# Crystals that contain lead: calculated mean nearest-neighbour distance and density of states near the Fermi level

Table 1 gives calculated values of mean nearest-neighbour distance and density of states near the Fermi level for 11 crystals that contain lead. The calculations used LDA and were run in VASP.

| crystal | mean nearest-neighbour distance (Å) | DOS within 0.2 eV of the Fermi level (states/eV per atom) |
|---|---|---|
| CoPb (P6/mmm) | 2.62 | 0.76 |
| GePb5C4 (R3m) | 2.31 | 0.19 |
| TaPb2BiO6 (P4/mmm) | 2.21 | 0.22 |
| BePbSeS (Pmm2) | 2.33 | 0.09 |
| MnPbAsP (P3m1) | 2.38 | 0.75 |
| Mg2PbPBr3 (P4/mmm) | 2.81 | 0.13 |
| SiPbAs2 (P3m1) | 2.51 | 0.34 |
| Si5Pb (P3m1) | 2.39 | 0.18 |
| PbC (NiAs type) | 2.53 | 0.47 |
| ZrRuPb2O6 (Pmm2) | 2.08 | 0.43 |
| ZnCu2PbS4 (I-42m) | 2.30 | 0.25 |

Knowing the mean nearest-neighbour distance of a crystal in this table says little about its density of states near the Fermi level. Mg2PbPBr3 shows the largest mean nearest-neighbour distance in the table, with 2.81 Å. ZrRuPb2O6 lies at the other end, with 2.08 Å. These calculations leave open whether each crystal can be prepared. A number of them exist only on paper.